### Calculated volume per atom, effective hole mass and effective electron mass across crystals of space group P1

The values of volume per atom, effective hole mass and effective electron mass in the table come from PBEsol calculations in GPAW on 11 crystals of space group P1. The mean atomic mass does not come from the calculations but follows from the formula.

| crystal | volume per atom (Å³) | hole mass (mₑ) | electron mass (mₑ) | mean atomic mass (u) |
|---|---|---|---|---|
| AlGaInAs3 | 24.539 | 0.1 | 0.04 | 72.72 |
| Ga2TeSe2 | 26.632 | 0.3 | 0.13 | 85.00 |
| Zn4SiGeSn2N8 | 12.028 | 0.4 | 0.15 | 44.48 |
| Ga4TeSe2S3 | 23.956 | 0.4 | 0.17 | 66.06 |
| Zn3CdSi2Ge2O12 | 9.110 | 2.3 | 0.26 | 35.10 |
| Be2SiGeAsP3 | 17.522 | 0.3 | 0.31 | 35.82 |
| Ge2SnS4O2 | 21.355 | 1.0 | 0.36 | 47.13 |
| Ge2Sn2TeSeS2 | 24.218 | 0.8 | 0.41 | 81.67 |
| GeSnTeS3 | 28.165 | 0.7 | 0.54 | 69.19 |
| ZrHf3Se8 | 22.228 | 0.3 | 0.55 | 104.87 |
| GeSeS | 25.111 | 0.5 | 0.73 | 61.22 |

At 28.165 Å³, the volume per atom of GeSnTeS3 exceeds that of every other crystal here, and at 9.110 Å³, the volume per atom of Zn3CdSi2Ge2O12 falls below all the rest. A higher mean atomic mass tends to go with a larger volume per atom in this set. One exception involves ZrHf3Se8 and GeSnTeS3. The mean atomic mass of ZrHf3Se8 is higher (104.87 u against 69.19 u), but its volume per atom is smaller (22.228 Å³ against 28.165 Å³). These results leave open whether all of the crystals can be made. Several exist only on paper.